Listed below are 8 point defects in crystals that contain aluminium with their maximum shift of a host atom and density of states near the Fermi level. All values were computed with PBEsol using VASP.

```
crystal    crystal structure                                                                  defect  max. shift of a host atom (Å)  DOS within 0.4 eV of the Fermi level (states/eV per atom)
Al4CuRu               P4/mmm  Cu vacancy, +0.75% biaxial strain in the (001) plane, cell of 23 atoms                          0.013                                                       0.48
AlCo               CsCl type                                            Al vacancy, cell of 31 atoms                          0.040                                                       0.41
Ti2AlC              P6_3/mmc                                             C vacancy, cell of 31 atoms                          0.061                                                       0.49
Al2PN                   R-3m                                      P-on-Al antisite, cell of 28 atoms                          0.265                                                       0.19
Al7Cu                   C2/m                              Al vacancy (site 4 of 4), cell of 23 atoms                          0.329                                                       0.41
MgAl2                  P-3m1                                       Mg interstitial, cell of 25 atoms                          0.525                                                       0.40
Al5AsP2N2                R3m                               N vacancy (site 1 of 2), cell of 29 atoms                          0.913                                                       0.14
Nb2AlC              P6_3/mmc                                       Nb interstitial, cell of 33 atoms                          1.756                                                       0.40
```

Where the maximum shift of a host atom is larger, the density of states near the Fermi level is mostly lower. The Mg interstitial in MgAl2 and the P-on-Al antisite in Al2PN depart from this. The Mg interstitial in MgAl2 has the larger maximum shift of a host atom (0.525 Å against 0.265 Å), yet its density of states near the Fermi level is higher (0.40 states/eV per atom against 0.19 states/eV per atom). The density of states near the Fermi level ranges from 0.14 states/eV per atom for the N vacancy in Al5AsP2N2 to 0.49 states/eV per atom for the C vacancy in Ti2AlC.